# Computed maximum atomic spin moment and outward shift of the neighbours for point defects in crystals that contain hafnium

For each of 10 point defects in crystals that contain hafnium, the table shows the maximum atomic spin moment and outward shift of the neighbours. These are calculated values (r2SCAN, VASP).

```
crystal     crystal structure                                      defect  max. spin moment of an atom (μB)  mean outward shift of neighbours (Å)
HfTi3O8                  C222   O vacancy (site 2 of 3), cell of 35 atoms                             0.000                                 0.035
HfO2                 I4_1/amd                Hf vacancy, cell of 29 atoms                             0.625                                 0.190
HfSi5N8                   I-4  N vacancy (next to 2 Si), cell of 27 atoms                             0.179                                −0.032
HfTiO4                 Pmc2_1                Hf vacancy, cell of 23 atoms                             0.708                                −0.315
Hf2NiPtGe2              P-4m2         Pt-on-Hf antisite, cell of 24 atoms                             0.000                                 0.000
HfSn3O8                  Cmmm  Sn vacancy (site 1 of 2), cell of 23 atoms                             0.745                                 0.149
Mg4HfTiO8              P222_1  Mg vacancy (site 2 of 3), cell of 27 atoms                             0.503                                 0.157
ZrHfO4                 I4_1/a                Zr vacancy, cell of 23 atoms                             0.671                                 0.029
HfSiSn2O8                Immm                Sn vacancy, cell of 23 atoms                             0.501                                 0.172
HfCo2             cubic Laves         Co-on-Hf antisite, cell of 24 atoms                             1.764                                −0.054
```

The Hf vacancy in HfO2 has the largest outward shift of the neighbours in the table, at 0.190 Å. The Hf vacancy in HfTiO4 has the smallest outward shift of the neighbours, at −0.315 Å. Sorting by outward shift of the neighbours leaves the maximum atomic spin moment scattered without a visible pattern.